Calculated values (r2SCAN+D3(BJ), VASP) of the minimum direct gap and effective hole mass are listed for 8 sheets that contain oxygen.

<table>
<tr><th>crystal</th><th>form</th><th>minimum direct gap (eV)</th><th>hole mass (mₑ)</th></tr>
<tr><td>ZnSn3O4</td><td>3 layers</td><td>1.86</td><td>0.9</td></tr>
<tr><td>ScHO2</td><td>2 layers</td><td>4.91</td><td>0.7</td></tr>
<tr><td>CaH2O2</td><td>single layer</td><td>4.46</td><td>1.3</td></tr>
<tr><td>MgH2O2</td><td>2 layers</td><td>4.09</td><td>1.1</td></tr>
<tr><td>PtO2</td><td>3 layers</td><td>2.32</td><td>2.0</td></tr>
<tr><td>MgSn5O6</td><td>2 layers</td><td>1.91</td><td>1.0</td></tr>
<tr><td>BiClO</td><td>2 layers</td><td>3.68</td><td>0.7</td></tr>
<tr><td>SbPO4</td><td>2 layers</td><td>4.77</td><td>1.6</td></tr>
</table>

Effective hole mass and minimum direct gap appear unrelated in these data.